A table of density and volume per atom for crystals of space group I4/mmm that contain nickel

The following table collects density and volume per atom for 14 crystals of space group I4/mmm that contain nickel. These are calculated values, obtained with MACE-MPA-0 using MACE 0.3.16. The mean atomic mass follows from the formula alone, so it is not among the calculated results. Calculations of this kind do not tell us whether all of these crystals can actually be made, and some of them exist only on paper.

| crystal | density (g/cm³) | volume per atom (Å³) | mean atomic mass (u) |
|---|---|---|---|
| Ni4Ir5 | 16.78 | 13.15 | 132.9 |
| FeCoNi4Pt6 | 15.51 | 13.57 | 126.7 |
| Ni | 8.93 | 10.92 | 58.7 |
| CoNi3 | 8.90 | 10.96 | 58.8 |
| CoNi2Cu2 | 8.85 | 11.38 | 60.7 |
| AlNi12SiGe2 | 8.37 | 11.22 | 56.5 |
| MnGaNi2 | 8.25 | 12.18 | 60.5 |
| LaNi2Sn2 | 7.71 | 21.26 | 98.7 |
| LaNi2Ge2 | 7.60 | 17.54 | 80.3 |
| La2NiO4 | 7.00 | 13.58 | 57.2 |
| ZrNi2Si2 | 6.40 | 13.75 | 53.0 |
| LaNi2Si2 | 6.29 | 16.51 | 62.5 |
| NbAl5Ni2 | 5.18 | 13.84 | 43.2 |
| Al12NiAgRh2 | 4.69 | 15.39 | 43.5 |

The volume per atom and the density tend to move in opposite directions: where the volume per atom is larger, the density is mostly lower. The tendency is not without exceptions. Compare FeCoNi4Pt6 with AlNi12SiGe2: the volume per atom of FeCoNi4Pt6, 13.57 Å³, is larger than the 11.22 Å³ of AlNi12SiGe2, and yet the density of FeCoNi4Pt6, 15.51 g/cm³, is higher than that of AlNi12SiGe2, 8.37 g/cm³. Why is FeCoNi4Pt6 the denser crystal when its volume per atom is larger? Density equals the mean atomic mass divided by the volume per atom, and the atoms of FeCoNi4Pt6 are heavier on average: 126.7 u compared with 56.5 u for AlNi12SiGe2. That accounts for it.